# Table of minimum optical phonon frequency, elastic constant C11 and elastic constant C44 for crystals that contain molybdenum

We list 15 crystals that contain molybdenum in the table below. Each row shows the minimum optical phonon frequency, elastic constant C11 and elastic constant C44 of one crystal. These values were computed with MACE-MPA-0 in MACE.

| crystal | structure | min. optical phonon at Γ (cm⁻¹) | C11 (GPa) | C44 (GPa) |
|---|---|---|---|---|
| CrWMo2N4 | P3m1 | 101 | 621 | 184.1 |
| CrMoN2 | P6_3/mmc | 126 | 588 | 200.8 |
| W6Mo | R-3 | 134 | 548 | 156.0 |
| HfMo2N3 | P-6m2 | 64 | 494 | 148.6 |
| Cr5Mo3 | P4/mmm | 78 | 490 | 76.9 |
| TaNb2MoC3 | R3m | 80 | 485 | 49.9 |
| MnMoN2 | P-6m2 | 184 | 481 | 145.9 |
| ZrHfMoN3 | I4mm | 84 | 453 | 77.8 |
| HfMoN2 | P-3m1 | 116 | 364 | 126.9 |
| Nb3Co7Mo3 | R3m | 79 | 319 | 71.3 |
| TiCo4Mo | R-3m | 63 | 302 | 70.5 |
| RuMoSi | half-Heusler | 251 | 296 | 96.8 |
| TiCo8Mo3 | P-4m2 | 24 | 292 | 77.4 |
| Al4NiRhMo2 | R-3m | 90 | 269 | 33.0 |
| WMoSb2 | P-3m1 | 20 | 75 | 57.4 |

As a rule, a higher elastic constant C44 goes with a higher elastic constant C11 in this table. Compare RuMoSi with TaNb2MoC3. The elastic constant C44 is higher for RuMoSi (96.8 GPa against 49.9 GPa). The elastic constant C11 is lower for RuMoSi (296 GPa against 485 GPa). This runs against the tendency.

The tendency also fails for HfMoN2 and Cr5Mo3. Here HfMoN2 has a higher elastic constant C44 (126.9 GPa versus 76.9 GPa). Its elastic constant C11, however, is lower (364 GPa versus 490 GPa). 6 crystals in the table contain nitrogen. Their mean elastic constant C44 is 147.3 GPa. The mean for the other crystals is 76.6 GPa. Calculations of this kind do not show whether these crystals can be made. Some of them exist only on paper.